# Calculated band gaps for crystals that contain nitrogen

Using CP2K 2026.2 with PBE+D4, we calculated the band gaps for 6 crystals that contain nitrogen. The table shows what came out. Before these calculations, the structures were relaxed with a different method, PBE+D3(BJ). The mean atomic mass simply follows from each formula and does not come from the calculations.

| crystal | band gap (eV) | mean atomic mass (u) |
|---|---|---|
| B4PN3 (Pmm2) | 0.55 | 14.53 |
| B4AsN3 (Pmm2) | 0.00 | 20.02 |
| AlB3N4 (Imm2) | 3.03 | 14.43 |
| B4SbN3 (Pmm2) | 0.00 | 25.88 |
| Al3B5N8 (P3m1) | 0.00 | 15.44 |
| B2PN (Pmm2) | 0.48 | 16.65 |

Compare B4PN3 and AlB3N4. Their mean atomic masses are close, at 14.53 u and 14.43 u, while the band gap is 0.55 eV for B4PN3 and 3.03 eV for AlB3N4. On the whole, the band gap goes down as the mean atomic mass goes up: where the mean atomic mass is higher, the band gap tends to be smaller. B2PN and Al3B5N8 go against this. Although B2PN has the higher mean atomic mass of the two, 16.65 u against 15.44 u, its band gap is larger, 0.48 eV against 0.00 eV.